# Results for crystals of space group R3m that contain phosphorus, mean nearest-neighbour distance and density

I calculated the mean nearest-neighbour distance and density of 17 crystals of space group R3m that contain phosphorus with PET-MAD-S 1.6 in UPET 0.3.1. The results are in the table. For completeness: the mean atomic mass is derived from the formula alone.

| crystal | mean nearest-neighbour distance (Å) | mean atomic mass (u) | density (g/cm³) |
|---|---|---|---|
| Al3Ga2AsP4 | 2.375 | 42 | 3.333 |
| In4Sb2PN | 2.510 | 93 | 5.721 |
| GaB4P2N3 | 1.672 | 22 | 3.836 |
| In7Sb2As4P | 2.647 | 98 | 5.492 |
| TlAuP2 | 2.444 | 116 | 8.057 |
| Al7InP8 | 2.377 | 34 | 2.709 |
| Ga3In2P5 | 2.406 | 59 | 4.402 |
| MgGeAsP | 2.413 | 51 | 3.528 |
| AlInP2 | 2.412 | 51 | 3.672 |
| Ga3In2As4P | 2.463 | 77 | 5.207 |
| AgGePS | 2.276 | 61 | 4.695 |
| Al3In2P5 | 2.413 | 47 | 3.429 |
| ZnSiP2 | 2.248 | 39 | 3.373 |
| B4SbAs2P | 2.052 | 43 | 5.034 |
| CdPbP2 | 2.570 | 95 | 5.829 |
| CdGeAsP | 2.392 | 73 | 4.921 |
| Ga4As2PN | 2.241 | 59 | 5.139 |

As a tendency, a larger mean nearest-neighbour distance goes with a higher mean atomic mass. An exception is Al3In2P5: its mean nearest-neighbour distance is larger than that of AgGePS (2.413 Å against 2.276 Å), yet its mean atomic mass is lower (47 u against 61 u). The same kind of exception occurs for Al7InP8 and Ga4As2PN. Although Al7InP8 has the larger mean nearest-neighbour distance of the two (2.377 Å against 2.241 Å), its mean atomic mass is lower: 34 u against 59 u.